### Crystals of space group C2/m that contain tin: density and volume per atom

This table holds density and volume per atom for 15 crystals of space group C2/m that contain tin. The values come from MACE-MPA-0 calculations in MACE. Unlike the other columns, the mean atomic mass follows directly from the formula.

| crystal | mean atomic mass (u) | density (g/cm³) | volume per atom (Å³) |
|---|---|---|---|
| HfSi2Ge4SnO16 | 37 | 6.250 | 9.96 |
| TiSiSn2O8 | 37 | 5.620 | 10.87 |
| HfSiSn2O8 | 48 | 6.988 | 11.33 |
| ZrSiSn2O8 | 40 | 5.836 | 11.49 |
| Cd2GeSn2O8 | 51 | 5.939 | 14.26 |
| Sc2Sn2O7 | 40 | 4.471 | 14.83 |
| KSn2BiO6 | 58 | 5.186 | 18.62 |
| HfVSn2S8 | 60 | 4.424 | 22.62 |
| Ge3Sn2Se5 | 85 | 5.748 | 24.56 |
| Ge3Sn | 84 | 5.300 | 26.37 |
| Sn5Se3S2 | 89 | 5.569 | 26.68 |
| HfPtSn2Se8 | 104 | 6.392 | 26.90 |
| Ge2Sn | 88 | 5.407 | 27.02 |
| Sn4TeSeS2 | 93 | 5.601 | 27.63 |
| Sn3Te2Se | 115 | 6.160 | 31.01 |

Mean atomic mass and volume per atom mostly rise together here. Compare HfSiSn2O8 and Sc2Sn2O7: the mean atomic mass is 48 u against 40 u, the volume per atom 11.33 Å³ against 14.83 Å³, so HfSiSn2O8 combines a higher mean atomic mass with a volume per atom that is smaller. The volume per atom shows no steady direction in the series TiSiSn2O8 10.87 Å³, ZrSiSn2O8 11.49 Å³, HfSiSn2O8 11.33 Å³, where one element moves down a group. The largest volume per atom belongs to Sn3Te2Se, the smallest to HfSi2Ge4SnO16.